Calculated band gap, formation energy and mean nearest-neighbour distance for crystals of space group Cmcm

Below are the band gap, formation energy and mean nearest-neighbour distance of 6 crystals of space group Cmcm, all calculated with optB88-vdW in VASP 6.6.1.

| crystal | band gap (eV) | formation energy (eV/atom) | mean nearest-neighbour distance (Å) |
|---|---|---|---|
| Ta3Ru | 0.00 | −0.23 | 2.790 |
| Ti3Ru | 0.00 | −0.38 | 2.650 |
| ZrV2C | 0.00 | −0.36 | 2.285 |
| NbV2C | 0.00 | −0.38 | 2.256 |
| BaZnO2 | 2.24 | −2.33 | 2.189 |
| SrZnO2 | 2.10 | −2.38 | 2.138 |

On the whole, the formation energy rises with the mean nearest-neighbour distance in this table. Ti3Ru and ZrV2C go the other way. The mean nearest-neighbour distance is 2.650 Å for Ti3Ru and 2.285 Å for ZrV2C, so larger for Ti3Ru, but the formation energy of Ti3Ru is lower, −0.38 eV/atom against −0.36 eV/atom. Of all the crystals here, Ta3Ru has the largest mean nearest-neighbour distance (2.790 Å) and SrZnO2 the smallest (2.138 Å).